Here are 9 crystals of space group P422, each with its bulk modulus, Young's modulus and lattice parameter a. The numbers come from calculations with SevenNet-0, run in SevenNet.

```
crystal     bulk modulus (GPa)  Young's modulus (GPa)   a (Å)
CoCuW8Si2                  297                  179.2  5.9263
CoPdW8Si2                  262                  166.9  5.9698
CoPtW8Si2                  269                  155.5  5.9942
Nb8Ni2SiSn                 195                  100.5  6.2244
In8Ni3Ag                    51                   25.9  6.5645
In8NiAg3                    52                    7.9  6.7637
In8Cu2AgAu                  52                    9.9  6.8831
Th8CdCu3                    76                   41.4  7.5252
Th8Cd3Cu                    72                   33.2  7.7923
```

At the top of the lattice parameter a scale sits Th8Cd3Cu, with 7.7923 Å. At the bottom sits CoCuW8Si2, with 5.9263 Å. As a rule, the lattice parameter a is smaller where the Young's modulus is higher. Th8Cd3Cu and In8NiAg3 go against this tendency. Th8Cd3Cu has the higher Young's modulus, 33.2 GPa against 7.9 GPa. Yet its lattice parameter a is larger, 7.7923 Å against 6.7637 Å. The mean lattice parameter a comes to 6.0287 Å for the 4 crystals that contain silicon. It comes to 7.1058 Å for all the others.